# Computed mean nearest-neighbour distance and density for crystals of space group P6_3mc that contain nitrogen

Calculated values of mean nearest-neighbour distance and density are given below for 15 crystals of space group P6_3mc that contain nitrogen. All calculations were performed with MACE-MPA-0 in MACE 0.3.16.

```
crystal	mean nearest-neighbour distance (Å)	density (g/cm³)
Ti2AlN3	1.938	3.976
MoN	2.168	9.178
Ga3PN2	2.030	5.152
GaAl3N4	1.911	3.925
RuWCN	2.076	12.724
AlGa2N3	1.933	5.077
GaIn3N4	2.048	6.554
Sc5C3N	2.148	3.345
CuCSN	1.476	2.815
ScAl2N3	1.938	3.282
CrN	2.012	6.667
AlIn2N3	2.035	5.804
AlB3N4	1.620	3.429
H4NF	1.150	1.009
CuSeCN	1.522	3.531
```

RuWCN shows the highest density of the table and H4NF the lowest. Where the mean nearest-neighbour distance is larger, the density is usually higher too.

One exception is given by Sc5C3N and AlGa2N3, with values of mean nearest-neighbour distance of 2.148 Å and 1.933 Å and values of density of 3.345 g/cm³ and 5.077 g/cm³. Here the crystal with the larger mean nearest-neighbour distance, Sc5C3N, has the lower density. A second departure is seen between ScAl2N3 and CuSeCN. The mean nearest-neighbour distance is larger for ScAl2N3 (1.938 Å) than for CuSeCN (1.522 Å), whereas the density is lower for ScAl2N3 (3.282 g/cm³) than for CuSeCN (3.531 g/cm³). A similar mean nearest-neighbour distance, 2.076 Å for RuWCN and 2.048 Å for GaIn3N4, is accompanied by a clearly different density: 12.724 g/cm³ and 6.554 g/cm³ respectively.